## Selenium vacancies in crystals that contain selenium and their outward shift of the neighbours, gap between filled and empty levels, defect formation energy and maximum shift of a host atom

For 9 selenium vacancies in crystals that contain selenium, the outward shift of the neighbours, gap between filled and empty levels, defect formation energy and maximum shift of a host atom were calculated with PBEsol using GPAW 26.7.0 and are given below.

```
crystal       crystal structure                                                               defect  mean outward shift of neighbours (Å)  gap between filled and empty levels (eV)  defect formation energy (eV)  max. shift of a host atom (Å)
As2Se3                        –                    Se vacancy (site 1 of 2), sheet, cell of 29 atoms                                  -0.3                                      1.36                         0.704                           0.88
GaInSe2                       –                   Se vacancy (next to 3 Ga), sheet, cell of 35 atoms                                  -0.2                                      0.54                         3.144                           0.23
GaSe                          –                                  Se vacancy, sheet, cell of 31 atoms                                  -0.2                                      1.45                         2.189                           0.44
ZnCdSe2                   P-4m2                                         Se vacancy, cell of 31 atoms                                  -0.1                                      1.30                         2.721                           0.73
Pb2SeS                     R-3m                                         Se vacancy, cell of 27 atoms                                  -0.1                                      0.36                         2.188                           0.09
Bi2Sb2Te3Se3                  –                    Se vacancy (site 2 of 3), sheet, cell of 19 atoms                                   0.0                                      0.40                         1.412                           0.10
HfSiSe                   P4/nmm  Se vacancy, −1% biaxial strain in the (001) plane, cell of 23 atoms                                   0.0                                      0.00                         3.482                           0.05
ZrHfSe4                   I-4m2                 Se vacancy (next to 1 Hf and 2 Zr), cell of 29 atoms                                   0.3                                      0.00                         2.292                           0.40
HfSe2                         –                                  Se vacancy, sheet, cell of 35 atoms                                   0.4                                      0.00                         0.969                           0.39
```

Values of outward shift of the neighbours extend from -0.3 Å, calculated for the Se vacancy in As2Se3, up to 0.4 Å, calculated for the Se vacancy in HfSe2. Crystals with a larger outward shift of the neighbours tend to have a smaller gap between filled and empty levels. An exception is formed by the Se vacancy in GaSe and the Se vacancy in As2Se3: the Se vacancy in GaSe has the larger outward shift of the neighbours (-0.2 Å against -0.3 Å), yet its gap between filled and empty levels is larger (1.45 eV against 1.36 eV). For the 3 crystals that contain hafnium, the mean outward shift of the neighbours amounts to 0.2 Å. For all others it is -0.1 Å. Defect energies are stated for neutral defects, with atoms exchanged with the pure elements.